Results for crystals of four elements: transverse speed of sound and elastic constant C11

This table lists the transverse speed of sound and elastic constant C11 of 10 crystals of four elements, calculated with PET-OMat-S in UPET. No calculation is needed for the mean atomic mass, since the formula fixes it.

| crystal | structure | transverse speed of sound (km/s) | C11 (GPa) | mean atomic mass (u) |
|---|---|---|---|---|
| In3SbAsP | P3m1 | 2.038 | 76.91 | 95.4 |
| Zr4Co4Sb3As | P-43m | 3.210 | 267.88 | 86.7 |
| TaWMoN3 | R3 | 3.646 | 608.90 | 83.8 |
| GaInSbN | R3m | 1.886 | 89.19 | 80.1 |
| Zn2CdHgS4 | P3m1 | 2.099 | 85.05 | 71.5 |
| Al3CoNiIr | P4mm | 3.285 | 272.44 | 65.1 |
| Ba2TaMnO6 | P4/mmm | 3.382 | 288.85 | 60.7 |
| LiFe3Co3Ge4 | R3m | 3.005 | 252.28 | 58.3 |
| TiNbSiC | R3m | 2.949 | 245.95 | 45.2 |
| Li3Fe3PtO8 | R-3m | 2.937 | 246.20 | 34.1 |

On the whole, a higher transverse speed of sound goes along with a higher elastic constant C11 in this table. In3SbAsP doesn't follow this tendency: its transverse speed of sound is higher than that of GaInSbN (2.038 km/s against 1.886 km/s), yet its elastic constant C11 is lower (76.91 GPa against 89.19 GPa).

The mean transverse speed of sound is 2.378 km/s across the 3 crystals that contain antimony, compared with 3.043 km/s across the others. At 3.646 km/s, the transverse speed of sound of TaWMoN3 is the highest transverse speed of sound here. The lowest transverse speed of sound is that of GaInSbN, at 1.886 km/s. These calculations don't settle whether all of the crystals can be made, and some have so far appeared only on paper.